Crystals of three elements: band gap, formation energy, density and mean nearest-neighbour distance

Below are r2SCAN values of band gap, formation energy, density and mean nearest-neighbour distance for 11 crystals of three elements, obtained with VASP.

\begin{tabular}{lrrrrr}
\hline
crystal & structure & band gap (eV) & formation energy (eV/atom) & density (g/cm³) & mean nearest-neighbour distance (Å) \\
\hline
SiGeSn2 & P2/m & 0.0 & 0.194 & 4.995 & 2.57 \\
Sr3WO6 & Fm-3m & 3.2 & -2.874 & 5.829 & 2.18 \\
ScCuSe2 & I-42d & 1.3 & -1.146 & 4.558 & 2.48 \\
ScTaO4 & P-4m2 & 3.0 & -3.361 & 7.588 & 2.02 \\
NbBiO4 & P-4m2 & 0.8 & -2.009 & 8.080 & 2.14 \\
HfSnO4 & P-42\_1m & 3.4 & -2.869 & 8.126 & 2.07 \\
ZrMoN2 & P6\_3/mmc & 0.0 & -1.064 & 8.110 & 2.19 \\
Y2Pd2Pb & P4/mbm & 0.0 & -0.920 & 8.822 & 2.87 \\
Si3SnO8 & P2 & 4.7 & -2.531 & 5.289 & 1.78 \\
Ba2CuTe3 & P-6 & 0.0 & -0.990 & 4.112 & 2.80 \\
CaIr2As2 & I4/mmm & 0.0 & -0.645 & 9.973 & 2.62 \\
\hline
\end{tabular}

- Crystals with a larger band gap mostly have a lower formation energy.
- An exception is Si3SnO8: its band gap is larger than that of ScTaO4 (4.7 eV against 3.0 eV), yet its formation energy is higher (−2.531 eV/atom against −3.361 eV/atom).
- Averaged over the 5 crystals that contain oxygen, the band gap is 3.0 eV. The remaining crystals average 0.2 eV.